Here are maximum atomic spin moment and gap between filled and empty levels for 11 point defects in crystals that contain bromine. The calculations used PBE+D3(BJ) and were carried out in VASP.

```
crystal     crystal structure                                                                defect  max. spin moment of an atom (μB)  gap between filled and empty levels (eV)
Ir2Br3Cl3                  Pm                                             S-doped, cell of 32 atoms                               0.3                                     0.495
SnPb2I4Br2               P3m1                   Pb vacancy (next to 3 Br and 3 I), cell of 35 atoms                               0.2                                     0.000
CdHgI2Br2               P-4m2                                            Se-doped, cell of 24 atoms                               0.5                                     0.067
MgBr2               CdI2 type  Se-doped, −0.5% biaxial strain in the (0001) plane, cell of 27 atoms                               0.5                                     0.452
BiSBr                    Pnma                                    S-on-Br antisite, cell of 24 atoms                               0.4                                     0.288
MoTe4Br                   P-1                                            Cl-doped, cell of 24 atoms                               0.3                                     0.180
Pb2I3Br                  P3m1                                          Br vacancy, cell of 23 atoms                               0.1                                     0.247
NiIBr                     R3m                                      H interstitial, cell of 25 atoms                               1.3                                     0.130
SbBr3                    C2/m                                            Te-doped, cell of 32 atoms                               0.4                                     0.198
CdHgBr4                 P-4m2  Te-doped, +0.75% biaxial strain in the (001) plane, cell of 24 atoms                               0.4                                     0.266
ZrHfBr8                    P2                            Br vacancy (site 4 of 4), cell of 29 atoms                               0.3                                     0.299
```

The gap between filled and empty levels ranges from 0.000 eV for the Pb vacancy in SnPb2I4Br2 to 0.495 eV for S-doped Ir2Br3Cl3. Knowing the gap between filled and empty levels of a crystal here says little about its maximum atomic spin moment.